# Films with (11-20) faces: band gap, ionisation energy and electron affinity

Calculations with vdW-DF in SIESTA 5.4.2 give the band gap, ionisation energy and electron affinity of the 7 films with (11-20) faces listed here. Before these calculations, the structures were relaxed with a different method, PBE.

| crystal | crystal structure | film | band gap (eV) | ionisation energy (eV) | electron affinity (eV) |
|---|---|---|---|---|---|
| LiTaO3(11-20) | R3c | 5.2 Å | 3.8 | 6.385 | 2.6 |
| PbSbAsO6(11-20) | P312 | 5.2 Å | 2.7 | 6.690 | 4.0 |
| AlBN2(11-20) | P3m1 | 4.3 Å | 1.9 | 5.038 | 3.1 |
| Al2PN(11-20) | R3m | 7.0 Å | 1.5 | 5.327 | 3.8 |
| SiC(11-20) | P-6m2 | 7.7 Å | 1.0 | 5.300 | 4.3 |
| Ga2In3As4P(11-20) | R3m | 6.3 Å | 0.6 | 5.050 | 4.4 |
| Ga2SbP(11-20) | R3m | 6.2 Å | 0.3 | 4.869 | 4.6 |

Among these crystals, the band gap is largest for LiTaO3(11-20) and smallest for Ga2SbP(11-20), at 3.8 eV and 0.3 eV respectively. On the whole, the crystals whose electron affinity is larger are those whose band gap is smaller. One counterexample is PbSbAsO6(11-20), whose electron affinity of 4.0 eV is larger than that of AlBN2(11-20) (3.1 eV), although its band gap, 2.7 eV, is larger than the 1.9 eV of AlBN2(11-20). A mean band gap of 0.8 eV is found for the 3 crystals that contain phosphorus, against 2.4 eV for all other entries.